# Table of volume per atom and effective electron mass for a set of crystals of four elements

For 7 crystals of four elements, the volume per atom and effective electron mass have been calculated with PBEsol+U, using SIESTA. The results are collected in the table below.

```
crystal             volume per atom (Å³)  electron mass (mₑ)
CsKMnF4 (I4mm)                     17.95                 0.5
AgMo2BiO8 (I-4)                    13.26                 1.5
Zr2HfTiSe8 (P-4m2)                 23.01                 0.5
KNaMnF4 (I4mm)                     15.50                 0.5
HfTiPb2O6 (Imm2)                   13.17                 0.3
RbKMnF4 (I4mm)                     17.02                 0.5
KMnTlF4 (I4mm)                     16.83                 0.7
```

A comparison of effective electron mass and volume per atom across the table reveals no clear trend. At the upper end of the range, Zr2HfTiSe8 reaches a volume per atom of 23.01 Å³. At the lower end stands HfTiPb2O6, with 13.17 Å³.